For 10 crystals that contain aluminium, we calculated the elastic constant C12, density and elastic constant C33 using PBEsol as implemented in VASP 6.6.1, and the results are collected here.

| crystal | C12 (GPa) | density (g/cm³) | C33 (GPa) |
|---|---|---|---|
| AlRu2Mo3 (P4/mmm) | 82.3 | 9.846 | 314 |
| AlNi2Cu (P4/mmm) | 125.6 | 7.734 | 239 |
| AlAsO4 (I-4) | -11.5 | 2.776 | 46 |
| Al2CS (P-4m2) | 26.1 | 2.681 | 188 |
| Al2InAsP2 (I-4m2) | 33.2 | 3.709 | 108 |
| ScAl2N3 (P3m1) | 115.6 | 3.343 | 374 |
| YSc2AlN4 (I4/mmm) | 91.4 | 4.750 | 439 |
| ScAlBi2O6 (R-3) | 96.8 | 8.056 | 222 |
| AlCd7 (P4/mmm) | 48.4 | 8.179 | 91 |
| AlCuTe2 (I-42d) | 46.3 | 5.334 | 79 |

The elastic constant C33 and the elastic constant C12 broadly rise together: where the elastic constant C33 is higher, the elastic constant C12 is mostly higher. The trend does not hold for YSc2AlN4 and AlNi2Cu. Although YSc2AlN4 has the higher elastic constant C33 (439 GPa versus 239 GPa), its elastic constant C12 of 91.4 GPa is lower than the 125.6 GPa of AlNi2Cu.

Likewise, AlRu2Mo3 combines a higher elastic constant C33 than ScAlBi2O6 (314 GPa compared with 222 GPa) with an elastic constant C12 that is lower (82.3 GPa compared with 96.8 GPa). The elastic constant C12 is highest for AlNi2Cu (125.6 GPa) and lowest for AlAsO4 (-11.5 GPa). The mean elastic constant C12 comes to 101.3 GPa across the 3 crystals that contain scandium, and to 50.1 GPa across the others.